### Crystals of space group P4/mmm: elastic constant C11, Poisson's ratio and Debye temperature

Listed below are 13 crystals of space group P4/mmm with their elastic constant C11, Poisson's ratio and Debye temperature, as computed with PET-OMAD-S in UPET. Values of the mean atomic mass were not calculated but follow from the composition stated in the formula.

| crystal | C11 (GPa) | Poisson's ratio | elastic Debye temperature (K) | mean atomic mass (u) |
|---|---|---|---|---|
| PbBi | 67 | 0.41 | 97.99 | 208 |
| NaPb | 48 | 0.29 | 147.95 | 115 |
| MgZnAg6 | 133 | 0.33 | 264.44 | 92 |
| VPd | 412 | 0.26 | 484.86 | 79 |
| Ti2Al2RhRu3 | 343 | 0.28 | 481.92 | 69 |
| CaMg2BiN | 128 | 0.19 | 388.15 | 62 |
| Li2AlPb | 68 | 0.28 | 227.92 | 62 |
| Li2MgBi | 75 | 0.15 | 283.32 | 62 |
| Ti2GaCu | 141 | 0.34 | 351.19 | 57 |
| Ca6BiPCl6 | 90 | 0.24 | 310.98 | 50 |
| Ca6SbPCl6 | 92 | 0.23 | 338.68 | 43 |
| TiNbCN | 477 | 0.26 | 731.00 | 42 |
| Ca6AsPCl6 | 102 | 0.23 | 371.98 | 40 |

The elastic constant C11 and the Debye temperature tend to increase together across the table. MgZnAg6 and Ca6SbPCl6 are one exception. MgZnAg6 has the higher elastic constant C11 of the two, 133 GPa compared with 92 GPa, while its Debye temperature, 264.44 K, is lower than that of Ca6SbPCl6, 338.68 K. Averaged over the 3 crystals that contain titanium, the elastic constant C11 is 320 GPa. Over the other crystals it is 122 GPa.